Using Quantum ESPRESSO 7.5 at the revPBE level, I obtained the maximum atomic spin moment, degree of spin polarisation near the Fermi level and density of states near the Fermi level for 6 crystals that contain vanadium, as tabulated below. All structures were relaxed with PBE prior to the calculations reported here. Note on the mass column: these values follow from the formulas and were not computed.

| crystal | structure | max. spin moment of an atom (μB) | degree of spin polarisation (%) | DOS within 0.2 eV of the Fermi level (states/eV per atom) | mean atomic mass (u) |
|---|---|---|---|---|---|
| V4CoNiPt2 | Pm | 0.906 | 15.92 | 0.91 | 89 |
| VCo2Sn | Heusler | 1.099 | 83.84 | 0.97 | 72 |
| VFe2Sn | Heusler | 0.785 | 58.26 | 1.06 | 70 |
| NbVWO6 | Cm | 1.374 | 13.78 | 0.47 | 47 |
| V3CrO6 | R3 | 1.220 | 10.77 | 1.27 | 30 |
| VO2 | rutile | 0.849 | 98.33 | 0.51 | 28 |

The degree of spin polarisation near the Fermi level ranges from 10.77 % for V3CrO6 to 98.33 % for VO2. I observe a tendency for the degree of spin polarisation near the Fermi level to decrease as the maximum atomic spin moment increases, with some exceptions. An exception: VCo2Sn has a larger maximum atomic spin moment than V4CoNiPt2 (1.099 μB against 0.906 μB), yet its degree of spin polarisation near the Fermi level of 83.84 % is higher than the 15.92 % of V4CoNiPt2.